This table gives the net spin moment per atom and density of states near the Fermi level of 10 crystals of space group P4/mmm as calculated with PBE in CP2K 2026.2. The mean atomic mass in the table is not a calculated result but follows directly from the formula.

| crystal | mean atomic mass (u) | net moment per atom (μB) | DOS within 0.2 eV of the Fermi level (states/eV per atom) |
|---|---|---|---|
| Ba2NbCoO6 | 52.2 | 0.33 | 0.3 |
| Mn3NiN | 47.5 | 0.95 | 0.8 |
| FeNiIr2 | 124.7 | 0.90 | 1.2 |
| Co2Cu | 60.5 | 1.22 | 1.4 |
| HfVN2 | 64.4 | 0.43 | 0.6 |
| AlNi6Ru | 60.0 | 0.47 | 1.1 |
| MnAl | 41.0 | 1.23 | 0.5 |
| TiMnPb2O6 | 61.3 | 0.30 | 0.2 |
| Ba2VSbO6 | 54.3 | 0.14 | 0.3 |
| Fe2NiRu | 67.9 | 1.80 | 1.5 |

As a rule, where the net spin moment per atom is larger, the density of states near the Fermi level is higher too. Compare MnAl with FeNiIr2: although MnAl has the larger net spin moment per atom, 1.23 μB as opposed to 0.90 μB, its density of states near the Fermi level (0.5 states/eV per atom) is lower than that of FeNiIr2 (1.2 states/eV per atom). In the density of states near the Fermi level column, the top value is found for Fe2NiRu and the bottom value for TiMnPb2O6, 1.5 states/eV per atom and 0.2 states/eV per atom respectively. Whether each of these crystals can actually be made is not something these calculations answer. Some of them exist only on paper.